**Calculated values for point defects in crystals that contain phosphorus, maximum shift of a host atom and outward shift of the neighbours**

For 20 point defects in crystals that contain phosphorus we calculated the maximum shift of a host atom and outward shift of the neighbours with GFN1-xTB, using tblite 0.8.0. The results are collected in the table below.

| crystal | crystal structure | defect | max. shift of a host atom (Å) | mean outward shift of neighbours (Å) |
|---|---|---|---|---|
| Al2GaIn2P5 | Cm | In-on-Al antisite (site 1 of 2), cell of 30 atoms | 0.23 | 0.219 |
| ScAl2GaP4 | P4/mmm | Ga-on-Sc antisite, +3% biaxial strain in the (001) plane, cell of 32 atoms | 0.08 | 0.056 |
| Al2Ga3As3P2 | R3m | As-on-P antisite (next to 3 Al and 1 Ga), cell of 30 atoms | 0.06 | 0.048 |
| Ga3As2P | P3m1 | Ga-on-As antisite (site 1 of 2), +0.5% biaxial strain in the (0001) plane, cell of 24 atoms | 0.20 | 0.022 |
| Al2Ga4As3P3 | Pm | Ga-on-As antisite (site 2 of 3), cell of 24 atoms | 0.23 | 0.013 |
| Ga5InAsP5 | P3m1 | As-on-In antisite, cell of 48 atoms | 0.17 | -0.045 |
| Al6GaAs6P | Cm | P-on-As antisite (site 6 of 6), cell of 28 atoms | 0.06 | -0.051 |
| Al6SbAs2P3 | C2 | P-on-As antisite, cell of 36 atoms | 0.06 | -0.052 |
| Al2InAs2P | P3m1 | P-on-As antisite (next to 4 Al), cell of 54 atoms | 0.08 | -0.054 |
| AlGaInP3 | P3m1 | Al-on-Ga antisite (site 1 of 2), cell of 36 atoms | 0.07 | -0.059 |
| AlGa4As4P | Cm | Ga vacancy (site 4 of 4), cell of 29 atoms | 0.17 | -0.097 |
| GaInP2 | P3m1 | In vacancy, cell of 35 atoms | 0.21 | -0.173 |
| In4SbP3 | Amm2 | P-on-Sb antisite, cell of 32 atoms | 0.22 | -0.189 |
| In4SbAs2P | Pmm2 | P-on-Sb antisite, cell of 32 atoms | 0.22 | -0.198 |
| AlGa3As2P2 | R3m | P vacancy (site 2 of 2), cell of 31 atoms | 0.57 | -0.255 |
| In7As2P5 | Imm2 | As-on-In antisite (site 4 of 4), cell of 28 atoms | 0.34 | -0.264 |
| AlInP2 | P-4m2 | P vacancy (next to 4 In), −1% biaxial strain in the (001) plane, cell of 31 atoms | 0.40 | -0.400 |
| In4AsP3 | I-42m | As vacancy, cell of 31 atoms | 0.43 | -0.423 |
| In3AsP2 | I-4m2 | P vacancy, cell of 29 atoms | 0.71 | -0.431 |
| Al4SbAs2P | P-42m | As vacancy, cell of 63 atoms | 0.63 | -0.518 |

The table shows an inverse tendency between outward shift of the neighbours and maximum shift of a host atom. A larger outward shift of the neighbours mostly comes with a smaller maximum shift of a host atom. The In-on-Al antisite in Al2GaIn2P5 and the Al-on-Ga antisite in AlGaInP3 go against this tendency. The outward shift of the neighbours of the In-on-Al antisite in Al2GaIn2P5 (0.219 Å) is larger than that of the Al-on-Ga antisite in AlGaInP3 (-0.059 Å), yet its maximum shift of a host atom (0.23 Å) is larger than the maximum shift of a host atom of the Al-on-Ga antisite in AlGaInP3 (0.07 Å).